## Crystals of space group Imm2 that contain carbon: lattice parameter a, Debye temperature and minimum optical phonon frequency

Values: lattice parameter a, Debye temperature and minimum optical phonon frequency of 13 crystals of space group Imm2 that contain carbon, obtained from PET-MAD-S 1.6 calculations run in UPET. Unlike the other columns, the mean atomic mass is fixed by the formula.

| crystal | a (Å) | elastic Debye temperature (K) | min. optical phonon at Γ (cm⁻¹) | mean atomic mass (u) |
|---|---|---|---|---|
| TiSi4C5 | 3.120 | 926 | 188.1 | 22.0 |
| Ti2NbCN2 | 3.057 | 741 | 165.0 | 38.1 |
| HfTi4CN4 | 3.065 | 713 | 132.9 | 43.8 |
| HfTi2CN2 | 3.096 | 663 | 165.5 | 52.4 |
| TiNb2CN2 | 3.079 | 662 | 124.8 | 45.6 |
| Zr2NbCN2 | 3.227 | 635 | 146.3 | 52.6 |
| Ge2SnC3 | 3.339 | 622 | 155.2 | 50.0 |
| Si4GeC | 3.571 | 585 | 124.8 | 32.8 |
| TaNbCN | 3.000 | 555 | 126.4 | 75.0 |
| HfTaNbC3 | 3.190 | 553 | 114.8 | 81.4 |
| Ti2Mo2CN | 4.215 | 519 | 178.7 | 52.3 |
| Hf2NbCN2 | 3.196 | 495 | 118.0 | 81.7 |
| TaNbTeC | 3.167 | 381 | 78.2 | 103.4 |

Where the Debye temperature is higher, the mean atomic mass tends to be lower. HfTi2CN2 goes against this: its Debye temperature is higher than that of Si4GeC (663 K against 585 K), yet its mean atomic mass is higher (52.4 u against 32.8 u). The 3 crystals that contain tantalum have a mean Debye temperature of 496 K, the others one of 656 K.